Effective electron mass and band gap of crystals that contain oxygen from calculation

Below are 9 crystals that contain oxygen. Their effective electron mass and band gap come from LDA calculations carried out in VASP 6.6.1.

| crystal | structure | electron mass (mₑ) | band gap (eV) |
|---|---|---|---|
| MoSO6 | P42_12 | 0.9 | 0.4 |
| SnSiO3 | Amm2 | 0.5 | 0.8 |
| NaTaSO2 | P4/mmm | 0.3 | 1.3 |
| LaYCu2O4 | P2/m | 0.6 | 2.2 |
| ScZnGaO4 | R3m | 0.4 | 2.5 |
| Li8SnO6 | P6_3cm | 0.6 | 2.5 |
| Sr3ZrHf2O9 | Cmmm | 0.5 | 3.5 |
| LiScO2 | P6_3/mmc | 0.6 | 3.8 |
| LiTaO3 | C2/m | 1.1 | 4.0 |

- No clear link between band gap and effective electron mass can be seen in these values.
- Of all entries, LiTaO3 has the largest band gap (4.0 eV) and MoSO6 has the smallest (0.4 eV).
- Averaged over the 3 crystals that contain lithium, the band gap is 3.4 eV. For the remaining crystals the mean is 1.8 eV.

Some of the crystals here exist only on paper. Calculations of this type do not decide whether they can be made.